For this report, the maximum atomic spin moment and electron affinity of 11 films that contain manganese were calculated with PBE using VASP, and the results are collected in the following table.

```
crystal         crystal structure    film  max. spin moment of an atom (μB)  electron affinity (eV)
Ba2MnO3(001)                 C2/c  19.0 Å                               4.2                   1.577
RbMnBr3(10-10)           P6_3/mmc   6.6 Å                               4.4                   3.424
BaMnO3(11-20)            P6_3/mmc   5.8 Å                               2.7                   3.711
MnZnTeO(11-20)               P3m1   7.8 Å                               4.4                   4.015
MnCdS2(100)                Pmn2_1   4.1 Å                               4.3                   4.091
MnCdTe2(11-20)                R3m   9.2 Å                               4.3                   4.257
Mn2HgS3(100)                 Imm2   4.1 Å                               4.3                   4.404
LiMnAsO4(100)                 I-4   7.5 Å                               4.4                   4.456
MgMnS2(010)                    Cm   7.3 Å                               4.3                   4.482
V2Mn2O7(110)                 C2/m   5.1 Å                               4.3                   4.900
MnPBr(100)                 Pca2_1  11.7 Å                               3.9                   5.949
```

At 5.949 eV, the electron affinity of MnPBr(100) is the largest in the table, whereas Ba2MnO3(001) has the smallest electron affinity, with 1.577 eV. Comparing the maximum atomic spin moment with the electron affinity, no clear relation between the two can be seen for these crystals.